## Crystals that contain gallium compared by density, volume per atom and formation energy

The table lists density, volume per atom and formation energy for 17 crystals that contain gallium, all computed with MACE-MPA-0+D3(BJ) in MACE.

```
crystal         structure  density (g/cm³)  volume per atom (Å³)  formation energy (eV/atom)
Ga2In2Sb3As            Cm             5.57                 30.17                      -0.107
Ga2AsN               P3m1             5.68                 16.70                      -0.180
GaIn5P6                Pm             4.59                 25.00                      -0.202
AlGa3In2Sb2As4         Cm             5.25                 26.58                      -0.204
AlGa3In2As6            Cm             5.12                 24.76                      -0.276
Ga5InP6                Cm             4.23                 21.22                      -0.352
Ga4TeSe2S              Cm             4.97                 24.91                      -0.547
Al2GaIn3N6           P3m1             5.80                 13.16                      -0.548
AlGaCu2S4             I-4             4.00                 18.28                      -0.771
Sc2GaInSe6          P-3m1             4.86                 25.58                      -0.912
Cs3GaO3              C2/m             5.21                 23.50                      -1.734
Na3GaO3              C2/m             3.27                 13.54                      -1.833
GaIn3O6                R3             6.99                 12.11                      -1.853
KGaGeO4              P6_3             3.59                 16.20                      -2.044
AlGaO3                 Pm             4.93                  9.75                      -2.574
Sc2GaInO6             R-3             5.03                 12.22                      -2.730
Sc2GaInO6           P-6m2             5.05                 12.19                      -2.758
```

Ga2In2Sb3As has the highest formation energy (-0.107 eV/atom), Sc2GaInO6 (P-6m2) the lowest (-2.758 eV/atom). Crystals with a larger volume per atom mostly have a higher formation energy too. One exception is Sc2GaInSe6. Its volume per atom is larger than that of Ga2AsN (25.58 Å³ vs 16.70 Å³), but its formation energy is lower (-0.912 eV/atom vs -0.180 eV/atom).